**Point defects in crystals that contain manganese: maximum atomic spin moment and gap between filled and empty levels**

The table lists maximum atomic spin moment and gap between filled and empty levels for 10 point defects in crystals that contain manganese, calculated with LDA in CP2K. Relaxation of the structures was done earlier, with PBEsol.

```
crystal,crystal structure,defect,max. spin moment of an atom (μB),gap between filled and empty levels (eV)
Cs2MnS2,Ibam,25% P,4.22,0.00
MnGeO3,R-3,"Sb-doped, cell of 40 atoms",4.69,0.00
Mg3MnO4,Pm-3m,"Cu-doped, cell of 32 atoms",4.57,0.00
MnZnO3,R32,"La-doped, cell of 40 atoms",2.73,0.00
MnSe,NiAs type,"Se vacancy, cell of 35 atoms",4.42,0.00
NaMnAs,P4/nmm,"Na-on-As antisite, cell of 24 atoms",3.89,0.02
V2Mn2O7,C2/m,"P-doped, cell of 33 atoms",4.49,0.13
MgMn4O6,P-1,"F interstitial, cell of 34 atoms",4.52,0.32
MnO,R-3m,"O vacancy, −3.6% biaxial strain in the (0001) plane, cell of 27 atoms",4.55,0.44
V2MnO6,C2/m,"O vacancy (site 3 of 3), cell of 26 atoms",4.40,0.53
```

In this set, maximum atomic spin moment does not follow gap between filled and empty levels in any clear way. Maximum atomic spin moment spans from 2.73 μB for La-doped MnZnO3 to 4.69 μB for Sb-doped MnGeO3.